# Values of formation energies in crystals of space group P3m1

The following table gives calculated formation energies for 9 crystals of space group P3m1. The calculations used PET-OMAD-S as implemented in UPET 0.3.1. The mean atomic mass is determined by the formula and is independent of the calculations.

\begin{tabular}{lrr}
\hline
crystal & mean atomic mass (u) & formation energy (eV/atom) \\
\hline
Cu3Au3Sn5Bi & 132.01 & -0.11 \\
InCuAgPd & 98.16 & 0.00 \\
TaWC2 & 97.20 & 0.27 \\
CaZn2BiAs & 90.95 & -0.42 \\
MgCd2TeSe2 & 89.11 & -0.66 \\
TiTaC & 80.28 & -0.71 \\
Ge2SnSe2S & 75.66 & -0.32 \\
AlIn2AsP2 & 65.58 & -0.28 \\
BeSiN2 & 16.28 & -1.21 \\
\hline
\end{tabular}

Where the mean atomic mass is higher, the formation energy is usually higher too. Take MgCd2TeSe2 and AlIn2AsP2. The mean atomic mass of MgCd2TeSe2 is higher, 89.11 u against 65.58 u, but its formation energy, -0.66 eV/atom, is lower than that of AlIn2AsP2, -0.28 eV/atom. The formation energy ranges from -1.21 eV/atom for BeSiN2 to 0.27 eV/atom for TaWC2.